# Table of minimum direct gaps for crystals of space group P4/nmm

For 11 crystals of space group P4/nmm, the minimum direct gaps were calculated with HSE06, using VASP. The table collects the results. The crystal structures had been relaxed with rev-vdW-DF2 before these calculations. Mean atomic masses are given by the formula of each crystal and are not results of the calculations.

```
crystal  mean atomic mass (u)  minimum direct gap (eV)
CaGeCl4                  42.4                     4.31
CaSnCl4                  50.1                     4.11
MgSn2O3                  51.6                     2.58
SrO                      51.8                     4.78
GeSnO2                   55.8                     1.53
Zn3Se2S                  64.4                     2.79
CaPbCl4                  64.8                     4.53
SnS                      75.4                     0.78
BaO                      76.7                     4.78
Sn2PbO3                  82.1                     2.02
PbO                     111.6                     3.22
```

Sorting by minimum direct gap leaves the mean atomic mass without a recognisable pattern. The 5 crystals that contain tin have a mean minimum direct gap of 2.20 eV, the others one of 4.07 eV.